Densities of states near the Fermi level of crystals that contain hafnium

Below are 21 crystals that contain hafnium. The densities of states near the Fermi level shown for them are WC results from FLEUR. Before these calculations, the crystal structures had been relaxed. The method for that was PBEsol. Keep in mind that the mean atomic mass is not computed. It is fixed by the formula.

```
crystal	mean atomic mass (u)	DOS within 0.2 eV of the Fermi level (states/eV per atom)
ScHfCo4 (F-43m)	76.5	1.083
Hf2Ti3N5 (R-3m)	57.1	0.378
HfTaSi (Ima2)	129.2	0.537
HfFe2PbO6 (R32)	59.3	0.449
HfAlNi2 (Heusler)	80.7	0.712
Hf2Nb2WN5 (Immm)	79.7	0.405
Hf2InC (P6_3/mmc)	121.0	0.245
Zr2HfTiN4 (Pmm2)	58.1	0.358
HfTaNbN3 (P3m1)	82.4	0.392
HfVN2 (P-6m2)	64.4	0.436
HfTiSi4 (F222)	56.4	0.339
HfTi2NbN4 (P-6m2)	52.9	0.422
Zr3Hf (P6_3/mmc)	113.0	0.935
HfTa3N4 (P-6m2)	97.2	0.195
HfTiC2 (P4/nmm)	62.6	0.150
Hf2ZnPd (Heusler)	132.2	1.240
Hf2Ti2Si3Ge (Pm)	76.2	0.319
HfCd (P4/nmm)	145.4	0.581
Hf3InN4 (Pm-3m)	88.3	0.312
Hf2NbC2N (I4mm)	81.3	0.288
HfRu (CsCl type)	139.8	0.227
```

In the table, Hf2ZnPd has the highest density of states near the Fermi level. That value is 1.240 states/eV per atom. At the other end sits HfTiC2, with 0.150 states/eV per atom. Now compare the mean atomic mass with the density of states near the Fermi level. In this table there is no clear relation between them. The mean atomic mass of ScHfCo4 is 76.5 u. That of Hf2Ti2Si3Ge is 76.2 u, nearly the same. But their density of states near the Fermi level values, 1.083 states/eV per atom and 0.319 states/eV per atom, are clearly apart.